The table lists bulk modulus and Debye temperature for 12 crystals that contain lanthanum. All values are calculated with PET-OMat-S+D3(BJ) in UPET 0.3.1.

```
crystal    structure  bulk modulus (GPa)  elastic Debye temperature (K)
LaLuO3         P-6m2                 108                            290
KLaBrN           R3m                  45                            244
LaLu3N4        Pm-3m                 168                            456
LaInSe3         Pnma                  53                            200
LaYCl6           P-6                  38                            265
LaYSe3          Pnma                  57                            226
La2Se2S        P-6m2                  50                            163
RbKLa2Se4       C2/m                  34                            217
La3LuN4        Pm-3m                 135                            408
LaClO         P4/nmm                  76                            315
LaScB2S6         R-3                  67                            234
LaFe2BiO6         R3                 134                            433
```

Where bulk modulus is higher, Debye temperature is mostly higher as well. Against the trend, LaInSe3 has a higher bulk modulus than LaYCl6, 53 GPa against 38 GPa, while its Debye temperature of 200 K is lower than the 265 K of LaYCl6. Crystals that contain lutetium (3 of them) average 137 GPa in bulk modulus, against 62 GPa for the others. LaLu3N4 tops the table in bulk modulus with 168 GPa, and RbKLa2Se4 comes last with 34 GPa.